The following values are calculated, not measured: minimum optical phonon frequency, elastic constant C44 and elastic constant C33 for 8 crystals of three elements, obtained with GFN1-xTB in tblite.

| crystal | structure | min. optical phonon at Γ (cm⁻¹) | C44 (GPa) | C33 (GPa) |
|---|---|---|---|---|
| AgW3S3 | P6_3/m | 24.32 | 16 | 455 |
| NbSi3C4 | P-4m2 | 132.01 | 84 | 264 |
| ScIn5N6 | P31m | 72.11 | 18 | 125 |
| Si4Ge3Sn5 | P3m1 | 22.59 | 19 | 120 |
| Al4GaAs5 | R3m | 36.34 | 25 | 115 |
| ZnPb6Se7 | R-3m | -25.33 | 13 | 92 |
| AlIn4P5 | I-4m2 | 47.44 | 34 | 88 |
| ZrW3Se8 | P-6m2 | 12.89 | 10 | 72 |

Crystals with a higher minimum optical phonon frequency tend to have a higher elastic constant C44 as well, although the trend is not strict. Compare ScIn5N6 with Al4GaAs5. The minimum optical phonon frequency is 72.11 cm⁻¹ for ScIn5N6 and 36.34 cm⁻¹ for Al4GaAs5, so it is higher for ScIn5N6, yet the elastic constant C44 of ScIn5N6, 18 GPa, is lower than the 25 GPa of Al4GaAs5. Of the crystals listed, NbSi3C4 has the highest minimum optical phonon frequency, at 132.01 cm⁻¹, while ZnPb6Se7 has the lowest, at -25.33 cm⁻¹. Please keep in mind that imaginary phonon frequencies are listed here as negative numbers. Where such a value appears, the structure is not stable in this form.